For 9 crystals that contain aluminium, we calculated the densities of states near the Fermi level with SCAN in GPAW 26.7.0, and the results are collected below. The geometries used here come from an earlier relaxation with r2SCAN. The column for mean atomic mass is derived from the formula alone and is not a calculated result.

| crystal | DOS within 0.2 eV of the Fermi level (states/eV per atom) | mean atomic mass (u) |
|---|---|---|
| Al2Cu (P4/mmm) | 0.275 | 39.17 |
| Al2Ir (P4/mmm) | 0.301 | 82.06 |
| ZrHfAlN3 (P3m1) | 0.148 | 56.45 |
| Ta3Al5 (Pmmm) | 0.464 | 84.72 |
| Al3NiPtMo (Amm2) | 0.453 | 71.78 |
| ScAl2 (cubic Laves) | 0.571 | 32.97 |
| AlCu (R-3m) | 0.331 | 45.26 |
| Al3Pt2 (P-3m1) | 0.167 | 94.22 |
| LiAl (Fd-3m) | 0.128 | 16.96 |

The density of states near the Fermi level ranges from 0.128 states/eV per atom for LiAl up to 0.571 states/eV per atom for ScAl2. We see no consistent pattern between the mean atomic mass and the density of states near the Fermi level among these entries.